# Lattice parameter a and density of crystals with the Heusler structure, calculated values

The following table gives lattice parameter a and density for 8 crystals with the Heusler structure. The values were obtained from PW91 calculations performed with VASP. The mean atomic mass column follows from the formulas and is not an outcome of the calculations.

| crystal | a (Å) | mean atomic mass (u) | density (g/cm³) |
|---|---|---|---|
| VFe2Si | 5.63 | 48 | 7.1 |
| RbTl2Bi | 8.29 | 176 | 8.2 |
| LiGa2Ru | 6.07 | 62 | 7.3 |
| VCo2Si | 5.67 | 49 | 7.2 |
| AlCu2Pt | 6.01 | 87 | 10.7 |
| VOs2Si | 5.99 | 115 | 14.2 |
| NaTl2Bi | 7.92 | 160 | 8.6 |
| KTl2Bi | 8.16 | 164 | 8.0 |

A larger lattice parameter a is, for the most part, accompanied by a higher mean atomic mass. The tendency does not hold for LiGa2Ru compared with VOs2Si. Although the lattice parameter a of LiGa2Ru is larger, 6.07 Å as opposed to 5.99 Å, its mean atomic mass of 62 u is lower than the 115 u of VOs2Si. The group series NaTl2Bi 7.92 Å, KTl2Bi 8.16 Å, RbTl2Bi 8.29 Å shows a steady increase in lattice parameter a from each member to the next.